Calculated defect formation energy and outward shift of the neighbours of point defects in crystals that contain thorium

Using PET-MAD-S 1.6 as implemented in UPET, the defect formation energy and outward shift of the neighbours of 13 point defects in crystals that contain thorium were calculated. The results are shown below.

| crystal | crystal structure | defect | defect formation energy (eV) | mean outward shift of neighbours (Å) |
|---|---|---|---|---|
| ThAlRh | P-62m | Th vacancy, cell of 26 atoms | 3.784 | 0.009 |
| ThGaIr | P-62m | Th vacancy, cell of 26 atoms | 4.391 | 0.014 |
| ThCu2 | P6/mmm | Th vacancy, cell of 35 atoms | 3.230 | -0.033 |
| ThB6 | Pm-3m | B vacancy, cell of 27 atoms | 2.029 | -0.039 |
| ThPt2Si2 | Immm | Si-on-Pt antisite, −1.2% biaxial strain in the (100) plane, cell of 25 atoms | 2.099 | 0.057 |
| ThSi2 | I4_1/amd | Si vacancy, cell of 29 atoms | -0.696 | -0.146 |
| ThAu | Cmcm | Au vacancy, +1.5% biaxial strain in the (001) plane, cell of 23 atoms | 2.301 | -0.067 |
| ThPt2 | cubic Laves | Th-on-Pt antisite, cell of 24 atoms | 6.225 | 0.044 |
| ThOsSi3 | I4mm | Th-on-Os antisite, cell of 25 atoms | 4.565 | 0.252 |
| Th2Ga | I4/mcm | Ga vacancy, cell of 23 atoms | 0.579 | -0.015 |
| ThSi | P6_3/mmc | Si vacancy, cell of 31 atoms | 1.942 | 0.012 |
| ThAgPO | P4/nmm | Th vacancy, cell of 31 atoms | 7.463 | 0.237 |
| ThSiS | I4/mmm | Th vacancy, cell of 29 atoms | 4.697 | 0.036 |

Of all entries, the Si vacancy in ThSi2 has the smallest outward shift of the neighbours at -0.146 Å, and the Th-on-Os antisite in ThOsSi3 the largest at 0.252 Å. As a rule, though with some exceptions, the crystals with the higher defect formation energies also have the larger outward shifts of the neighbours. For the Th vacancy in ThAlRh (defect formation energy 3.784 eV, outward shift of the neighbours 0.009 Å) and the Si-on-Pt antisite in ThPt2Si2 (defect formation energy 2.099 eV, outward shift of the neighbours 0.057 Å), the tendency fails: the higher defect formation energy belongs to the Th vacancy in ThAlRh, yet its outward shift of the neighbours is smaller.